Calculated Fermi velocity, density and volume per atom for crystals of two elements

The values of Fermi velocity, density and volume per atom shown here for 14 crystals of two elements were obtained from calculations with WC, run in SIESTA. The mean atomic mass depends only on the formula of a crystal and is therefore not part of the calculated results.

| crystal | mean Fermi velocity (×10⁵ m/s) | density (g/cm³) | mean atomic mass (u) | volume per atom (Å³) |
|---|---|---|---|---|
| BP (NiAs type) | 10.6 | 3.37 | 21 | 10.3 |
| VC (WC type) | 2.8 | 5.71 | 31 | 9.2 |
| NbH2 (fluorite) | 5.5 | 6.78 | 32 | 7.7 |
| YB2 (P6/mmm) | 6.2 | 5.15 | 37 | 11.9 |
| NiO (rock salt) | 3.4 | 6.99 | 37 | 8.9 |
| NiSi2 (fluorite) | 6.8 | 4.80 | 38 | 13.2 |
| MgCu2 (I4/mmm) | 10.5 | 6.12 | 50 | 13.7 |
| Ti3Zn (Pmm2) | 1.5 | 5.44 | 52 | 15.9 |
| Li3Pb (Fm-3m) | 8.3 | 5.09 | 57 | 18.6 |
| MgZr (CsCl type) | 3.1 | 4.51 | 58 | 21.3 |
| LiIn (Fd-3m) | 6.5 | 5.08 | 61 | 19.9 |
| TaAl3 (I4/mmm) | 3.5 | 6.95 | 65 | 15.6 |
| HfB (rock salt) | 6.9 | 11.36 | 95 | 13.8 |
| NbPt (CsCl type) | 4.5 | 14.33 | 144 | 16.7 |

Sorting the crystals by density does not bring any clear order into their Fermi velocities. Separating the table into crystals that contain boron and those that do not gives mean Fermi velocities of 7.9 ×10⁵ m/s for the 3 in the first group and 5.1 ×10⁵ m/s for the rest.